# Results for films with (11-20) faces: electron affinity and mean nearest-neighbour distance

The values below were calculated, not measured. They cover electron affinity and mean nearest-neighbour distance for 12 films with (11-20) faces and were obtained with PBEsol in VASP.

| crystal | crystal structure | film | electron affinity (eV) | mean nearest-neighbour distance (Å) |
|---|---|---|---|---|
| SrHfSb2(11-20) | R-3m | 8.4 Å | 3.748 | 2.906 |
| SiGe2Pb(11-20) | P3m1 | 8.3 Å | 4.435 | 2.469 |
| ZnTe(11-20) | wurtzite | 8.5 Å | 3.240 | 2.580 |
| LiScS2(11-20) | P-6m2 | 8.7 Å | 3.578 | 2.454 |
| NaInS2(11-20) | R-3m | 5.7 Å | 3.488 | 2.560 |
| Al4GaSb3P2(11-20) | R3m | 4.2 Å | 3.815 | 2.459 |
| ZnHgS2(11-20) | – | 8 Å, S at the surface | 4.469 | 2.332 |
| CdHgSeS(11-20) | R3m | 4.2 Å | 4.087 | 2.489 |
| Mg4SiGe(11-20) | R-3m | 9.0 Å | 3.433 | 2.700 |
| AlInAs2(11-20) | R3m | 6.2 Å | 4.823 | 2.513 |
| LiMoO2(11-20) | R-3m | 5.5 Å | 3.001 | 1.961 |
| ZnAlPS(11-20) | R3m | 9.6 Å | 4.178 | 2.295 |

In electron affinity, the table spanned 3.001 eV (LiMoO2(11-20)) to 4.823 eV (AlInAs2(11-20)). No clear relation between electron affinity and mean nearest-neighbour distance was found in this table.